## Defect formation energy, density of states near the Fermi level and maximum shift of a host atom of point defects in crystals that contain tungsten

For each of 10 point defects in crystals that contain tungsten, the table shows the defect formation energy, density of states near the Fermi level and maximum shift of a host atom. These are calculated values (PBEsol, VASP).

| crystal | crystal structure | defect | defect formation energy (eV) | DOS within 0.4 eV of the Fermi level (states/eV per atom) | max. shift of a host atom (Å) |
|---|---|---|---|---|---|
| NbWMo | P3m1 | Nb-on-W antisite, cell of 27 atoms | -0.04 | 0.5 | 0.02 |
| Al5CuWMo | P4/mmm | Cu vacancy, cell of 31 atoms | 1.49 | 0.2 | 0.02 |
| WMo | CsCl type | Mo vacancy, cell of 31 atoms | 3.37 | 0.5 | 0.03 |
| Re2W | P-3m1 | W-on-Re antisite (next to 9 Re and 3 W), cell of 24 atoms | 0.53 | 0.8 | 0.03 |
| AgW3 | Cu3Au type | H interstitial, cell of 33 atoms | -0.12 | 0.5 | 0.05 |
| Ti2Al9W | P4/mmm | Al vacancy (site 1 of 4), cell of 23 atoms | 1.01 | 0.6 | 0.06 |
| Ag3Ir3W4Mo2 | Pm | Mo vacancy (next to 4 Ag, 4 Ir, 1 Mo and 3 W), cell of 23 atoms | 1.95 | 0.7 | 0.11 |
| NbIr2WO8 | Cmmm | O vacancy (next to 2 Ir and 1 Nb), cell of 23 atoms | 3.74 | 0.3 | 0.15 |
| Nb2WCN2 | P3m1 | O interstitial, cell of 25 atoms | 3.58 | 0.2 | 0.68 |
| WMoC | P3m1 | W interstitial, cell of 28 atoms | 6.94 | 0.5 | 2.18 |

The range of defect formation energy runs from -0.12 eV for the H interstitial in AgW3 up to 6.94 eV for the W interstitial in WMoC. There is a clear tendency here. Where the maximum shift of a host atom is larger, the defect formation energy is usually higher too.

The tendency does not hold for the H interstitial in AgW3 and the Cu vacancy in Al5CuWMo. With 0.05 Å, the H interstitial in AgW3 has a larger maximum shift of a host atom than the Cu vacancy in Al5CuWMo (0.02 Å), while its defect formation energy, -0.12 eV, is lower than that of the Cu vacancy in Al5CuWMo (1.49 eV). The Al vacancy in Ti2Al9W and the Mo vacancy in WMo are another exception. The Al vacancy in Ti2Al9W has the larger maximum shift of a host atom (0.06 Å against 0.03 Å), yet its defect formation energy is lower than that of the Mo vacancy in WMo: 1.01 eV against 3.37 eV.

The defects are neutral. Their energies are for atoms exchanged with the pure elements.